# Table of densities of states near the Fermi level for crystals that contain nitrogen

For 20 crystals that contain nitrogen, the densities of states near the Fermi level were calculated with PBE using GPAW, and the results are given below. The mean atomic mass is not a calculated result but follows from the formula.

| crystal | mean atomic mass (u) | DOS within 0.2 eV of the Fermi level (states/eV per atom) |
|---|---|---|
| CaSnPN (R3m) | 50.9 | 0.099 |
| TiMo3N2 (Imm2) | 60.6 | 0.403 |
| CaMgTa2N4 (I-4m2) | 60.3 | 0.284 |
| MoBiN3 (P4mm) | 69.4 | 0.130 |
| HfTiCrN3 (P3m1) | 53.4 | 0.393 |
| VN (wurtzite) | 32.5 | 0.518 |
| Be3BiN (Pmmm) | 50.0 | 0.282 |
| Sc4CN3 (Pm-3m) | 29.2 | 0.241 |
| HfTa2N3 (P-3m1) | 97.1 | 0.369 |
| TaNb4CN4 (P-6m2) | 62.1 | 0.302 |
| ZrTi2N3 (Immm) | 38.2 | 0.423 |
| Hf2HgN2 (P4mm) | 117.1 | 0.423 |
| In2SbN (P3m1) | 91.4 | 0.373 |
| Zr4Mo2BN (P-3m1) | 72.7 | 0.881 |
| Fe3N (P6_322) | 45.4 | 0.771 |
| VWCN (R3m) | 65.2 | 0.458 |
| HfMo3N4 (C2/m) | 65.3 | 0.377 |
| Hf4CN (Cmmm) | 123.3 | 0.456 |
| Zr4CN3 (Cmmm) | 52.4 | 0.291 |
| Mg3N (P6_322) | 21.7 | 0.424 |

Zr4Mo2BN has the highest density of states near the Fermi level, 0.881 states/eV per atom, while CaSnPN has the lowest, 0.099 states/eV per atom. Sorting the crystals by density of states near the Fermi level reveals no clear pattern in the mean atomic mass. At nearly equal density of states near the Fermi level, 0.423 states/eV per atom for Hf2HgN2 and 0.424 states/eV per atom for Mg3N, the two crystals differ clearly in mean atomic mass, with 117.1 u and 21.7 u. The mean density of states near the Fermi level is 0.532 states/eV per atom for the 3 crystals that contain zirconium and 0.371 states/eV per atom for the others.